**Calculated values: ionisation energy, band gap and electron affinity of films with (010) faces**

Listed here are 12 films with (010) faces together with their ionisation energy, band gap and electron affinity. All values were obtained from PBE calculations carried out in GPAW 26.7.0. For the relaxation of the structures, which was done first, PBEsol was used.

```
crystal            crystal structure                     film  ionisation energy (eV)  band gap (eV)  electron affinity (eV)
CdGeSnO4(010)                      –  10 Å, Ge at the surface                    5.93          1.491                   4.434
TiO2(010)                       Pnma                    7.5 Å                    7.71          3.380                   4.330
Al2GaInP4(010)                    Cm                    7.9 Å                    5.57          1.379                   4.187
ZrTiO4(010)                       Pc                    9.9 Å                    7.56          3.487                   4.076
AlIn2Sb2As(010)                 Imm2                   19.9 Å                    4.41          0.422                   3.990
TaAlO4(010)                     Pbcn                   16.9 Å                    7.04          3.118                   3.920
Hf2WO6(010)                        –    8 Å, W at the surface                    5.48          1.603                   3.876
GaCuSeS(010)                      Cc                    3.8 Å                    5.64          2.086                   3.556
Sc2Ge2Te3Se2(010)                 Cm                    5.7 Å                    4.70          1.158                   3.543
AlGaB2N4(010)                     Cm                    7.1 Å                    5.24          2.095                   3.143
Bi3SbTe3S3(010)                   Cm                    4.2 Å                    4.82          1.702                   3.116
ScGaN2(010)                   Pmc2_1                    5.9 Å                    3.76          1.531                   2.233
```

Of the crystals listed, TiO2(010) has the highest ionisation energy, at 7.71 eV, and ScGaN2(010) has the lowest, at 3.76 eV. There is a general tendency for the band gap to be larger when the ionisation energy is higher.

The tendency does not hold for CdGeSnO4(010) and AlGaB2N4(010): CdGeSnO4(010) has the higher ionisation energy of the two, 5.93 eV against 5.24 eV, but its band gap, 1.491 eV, is smaller than that of AlGaB2N4(010), 2.095 eV. Averaged over the 5 crystals that contain oxygen, the ionisation energy is 6.74 eV. The remaining crystals give a mean of 4.88 eV.